### Mean nearest-neighbour distance and surface energy of films that contain magnesium

Using LAMMPS at the rigid-ion Morse level, the mean nearest-neighbour distance and surface energy were computed for 13 films that contain magnesium, and the table below reports them.

| crystal | crystal structure | film | mean nearest-neighbour distance (Å) | surface energy (J/m²) |
|---|---|---|---|---|
| MgSiO3(100) | C2/m | 20.7 Å | 1.76 | 1.23 |
| Mg2SiO4(010) | Pbam | 8.8 Å | 1.84 | 1.72 |
| Mg2Ge3O8(100) | C2/m | 4.9 Å | 1.87 | 0.95 |
| MgTiO3(11-20) | R3c | 10.1 Å | 1.91 | 1.84 |
| MgZn3O4(11-20) | R3m | 8.1 Å | 1.93 | 1.28 |
| MgZn2O3(11-20) | P3m1 | 8.0 Å | 1.93 | 1.28 |
| MgZn5O6(10-10) | P31m | 14.8 Å | 1.95 | 1.28 |
| MgO(11-20) | wurtzite | 6.6 Å | 1.95 | 1.28 |
| Mg2SnO4(100) | Pbam | 7.8 Å | 2.00 | 1.72 |
| MgSnO3(0001) | R-3 | 9.4 Å | 2.00 | 0.99 |
| Mg3Zn2O5(100) | C2/m | 13.0 Å | 2.01 | 2.77 |
| Mg2ZnO3(11-20) | P-3m1 | 6.0 Å | 2.02 | 1.97 |
| MgZn4O5(110) | I4/mmm | 6.4 Å | 2.08 | 1.03 |

The values for mean nearest-neighbour distance and surface energy appear unrelated in this table. The comparison of Mg3Zn2O5(100) with Mg2ZnO3(11-20) shows that nearly equal mean nearest-neighbour distance (2.01 Å against 2.02 Å) can come with a clearly different surface energy (2.77 J/m² against 1.97 J/m²). Looking at the surface energy column, Mg3Zn2O5(100) stands at the top with 2.77 J/m², whereas Mg2Ge3O8(100), at 0.95 J/m², has the lowest surface energy of the table.